### Crystals of space group R-3 compared by mean nearest-neighbour distance and minimum direct gap

Here 11 crystals of space group R-3 appear with their mean nearest-neighbour distance and minimum direct gap, each computed with PBEsol using ABINIT 10.8.3.

| crystal | mean nearest-neighbour distance (Å) | minimum direct gap (eV) |
|---|---|---|
| CaSnO3 | 2.1030 | 3.39 |
| BaSnB2O6 | 1.5798 | 4.06 |
| SrSnB2O6 | 1.5621 | 4.27 |
| CdGeO3 | 1.9577 | 1.75 |
| BaZrB2O6 | 1.5853 | 4.34 |
| SnPbO3 | 2.1138 | 3.11 |
| Al6MoO12 | 1.8648 | 2.54 |
| LiNbCl6 | 2.3804 | 2.22 |
| MgGeO3 | 1.9061 | 4.00 |
| Ti3SiO8 | 1.8498 | 2.09 |
| CaMgC2O6 | 1.4758 | 5.48 |

CdGeO3 shows the smallest minimum direct gap, 1.75 eV, and CaMgC2O6 the largest, 5.48 eV. Crystals with a larger mean nearest-neighbour distance mostly have a smaller minimum direct gap.

CaSnO3 and Ti3SiO8 go against this tendency: CaSnO3 has the larger mean nearest-neighbour distance (2.1030 Å against 1.8498 Å), yet its minimum direct gap is larger (3.39 eV against 2.09 eV). A further counterexample comes from SnPbO3 and CdGeO3. The mean nearest-neighbour distance of SnPbO3 (2.1138 Å) exceeds that of CdGeO3 (1.9577 Å), yet SnPbO3 has a minimum direct gap of 3.11 eV, which is larger than the 1.75 eV of CdGeO3. We split the table: the 3 crystals that contain boron average 4.22 eV in minimum direct gap, the others 3.07 eV.